Listed below are 11 films that contain carbon with their density of states near the Fermi level, surface energy and work function, all calculated with PBEsol in GPAW.

\begin{tabular}{lrrrrr}
\hline
crystal & crystal structure & film & DOS within 0.2 eV of the Fermi level (states/eV per atom) & surface energy (J/m²) & work function (eV) \\
\hline
Ge3C(100) & P-4m2 & 9.1 Å & 0.2 & 0.9 & 4.60 \\
SiC(010) & Cm & 7.4 Å & 0.4 & 1.3 & 4.99 \\
NbSiC2(10-10) & P6\_3mc & 13.9 Å & 0.3 & 1.6 & 4.75 \\
MoC(110) & zinc blende & 14.8 Å & 0.6 & 2.0 & 4.99 \\
Ta2Nb2Mo2C3(001) & C2/m & 20.9 Å & 0.5 & 2.6 & 4.52 \\
Zr2CN(10-10) & R-3m & 3.8 Å & 0.4 & 2.8 & 2.59 \\
ZrWC2(11-20) & P-6m2 & 6.2 Å & 0.6 & 3.5 & 3.79 \\
Ti2VC3(001) & Immm & 18.0 Å & 0.4 & 3.8 & 3.62 \\
ZrHf2C3(001) & Immm & 19.6 Å & 0.3 & 3.9 & 3.63 \\
HfC(110) & rock salt & 13.0 Å & 0.3 & 3.9 & 3.65 \\
HfTa4C5(100) & C2/m & 4.6 Å & 0.6 & 4.2 & 4.51 \\
\hline
\end{tabular}

For Ge3C(100) and HfTa4C5(100), the work function hardly differs (4.60 eV against 4.51 eV), while the surface energy does (0.9 J/m² against 4.2 J/m²). Across the table, surface energy mostly falls as work function increases, so a larger work function tends to mean a lower surface energy. For HfTa4C5(100) (work function 4.51 eV, surface energy 4.2 J/m²) and Zr2CN(10-10) (work function 2.59 eV, surface energy 2.8 J/m²), the tendency fails: the larger work function belongs to HfTa4C5(100), yet its surface energy is higher. The comparison of MoC(110) with Ge3C(100) runs against the tendency too: work function is 4.99 eV for MoC(110) and 4.60 eV for Ge3C(100), so MoC(110) has the larger work function, but surface energy is 2.0 J/m² for MoC(110) and 0.9 J/m² for Ge3C(100), which makes it higher for MoC(110). The 3 crystals that contain zirconium have a mean work function of 3.34 eV, the others one of 4.45 eV.